# Crystals of three elements: formation energy, minimum direct gap and mean nearest-neighbour distance

Below are formation energy, minimum direct gap and mean nearest-neighbour distance for 7 crystals of three elements. All values come from r2SCAN calculations run in VASP.

```
crystal            formation energy (eV/atom)  minimum direct gap (eV)  mean nearest-neighbour distance (Å)
Mg3ZnO4 (Cmmm)                         -2.672                     4.24                                 2.10
In2CdS4 (I-4)                          -0.774                     2.02                                 2.49
Cd2HgS3 (P3m1)                         -0.593                     0.74                                 2.55
BaPtS3 (P6_3/mmc)                      -1.188                     1.15                                 2.59
ZnCS3 (R-3c)                           -0.077                     1.34                                 1.87
ZnGeAs2 (I-42d)                        -0.234                     0.58                                 2.45
YAlO3 (Cm)                             -3.376                     2.84                                 1.94
```

Most crystals with a larger minimum direct gap have a lower formation energy, with some exceptions. The trend does not always hold. ZnCS3 has a larger minimum direct gap than Cd2HgS3 (1.34 eV against 0.74 eV), yet its formation energy is higher: -0.077 eV/atom compared with -0.593 eV/atom.